For 6 crystals of space group P-3m1 that contain carbon I calculated the densities of states near the Fermi level with rev-vdW-DF2, running the calculations in CP2K. The results are in the table that follows. Before these calculations, I relaxed the crystal structures with r2SCAN. I did not calculate the mean atomic mass. It comes directly from the chemical formula.

| crystal | mean atomic mass (u) | DOS within 0.2 eV of the Fermi level (states/eV per atom) |
|---|---|---|
| Ta2VC3 | 74.81 | 0.42 |
| TiTa2C3 | 74.30 | 0.31 |
| ZrTa2C3 | 81.53 | 0.29 |
| Ti3C2N | 30.27 | 0.24 |
| Zr3C2N | 51.95 | 0.18 |
| Hf3C2N | 95.58 | 0.16 |

The density of states near the Fermi level ranges from 0.16 states/eV per atom for Hf3C2N to 0.42 states/eV per atom for Ta2VC3. Knowing the density of states near the Fermi level of a crystal in this table tells me little about its mean atomic mass.